### The distance to the site's neighbours, maximum atomic spin moment, substitution energy and change in volume per atom of antimony-doped crystals from calculation

This table covers 7 antimony-doped crystals. For each of them it gives the distance to the site's neighbours, maximum atomic spin moment, substitution energy and change in volume per atom. The values come from PBE calculations run in VASP.

```json
[
  {"crystal": "ZrTiO4", "crystal structure": "I-4m2", "defect": "Sb-doped, cell of 30 atoms", "mean distance to neighbours (Å)": 2.10, "max. spin moment of an atom (μB)": 0.2, "substitution energy (eV)": 5.88, "change in volume (%)": 2.7},
  {"crystal": "Rb2TiCl6", "crystal structure": "Fm-3m", "defect": "Sb-doped, cell of 36 atoms", "mean distance to neighbours (Å)": 2.54, "max. spin moment of an atom (μB)": 0.2, "substitution energy (eV)": 4.30, "change in volume (%)": 1.9},
  {"crystal": "Sr2SeS", "crystal structure": "P4/mmm", "defect": "Sb-doped, cell of 32 atoms", "mean distance to neighbours (Å)": 3.20, "max. spin moment of an atom (μB)": 0.2, "substitution energy (eV)": 3.74, "change in volume (%)": 1.7},
  {"crystal": "SiGeN2O", "crystal structure": "P2_1", "defect": "Sb-doped, cell of 30 atoms", "mean distance to neighbours (Å)": 2.07, "max. spin moment of an atom (μB)": 0.2, "substitution energy (eV)": 3.03, "change in volume (%)": 2.7},
  {"crystal": "Cr4AlCuS8", "crystal structure": "F-43m", "defect": "Sb-doped, cell of 28 atoms", "mean distance to neighbours (Å)": 2.60, "max. spin moment of an atom (μB)": 2.9, "substitution energy (eV)": 2.57, "change in volume (%)": 1.8},
  {"crystal": "MnO", "crystal structure": "rock salt", "defect": "Sb-doped, cell of 32 atoms", "mean distance to neighbours (Å)": 2.31, "max. spin moment of an atom (μB)": 4.4, "substitution energy (eV)": 2.29, "change in volume (%)": 4.6},
  {"crystal": "Ni2SiO4", "crystal structure": "spinel", "defect": "Sb-doped, cell of 28 atoms", "mean distance to neighbours (Å)": 2.26, "max. spin moment of an atom (μB)": 1.6, "substitution energy (eV)": 1.43, "change in volume (%)": 5.8}
]
```

- The largest distance to the site's neighbours in the table belongs to Sb-doped Sr2SeS, with 3.20 Å. The smallest belongs to Sb-doped SiGeN2O, with 2.07 Å.
- In most pairs of crystals, the one with the larger change in volume per atom has the smaller distance to the site's neighbours.
- An exception appears with Sb-doped Ni2SiO4 and Sb-doped SiGeN2O. With 5.8 %, Sb-doped Ni2SiO4 has the larger change in volume per atom, while Sb-doped SiGeN2O has 2.7 %. The distance to the site's neighbours of Sb-doped Ni2SiO4, 2.26 Å, is larger than the 2.07 Å of Sb-doped SiGeN2O.

The defect energies assume neutral defects. Atoms added or removed are exchanged with the pure elements.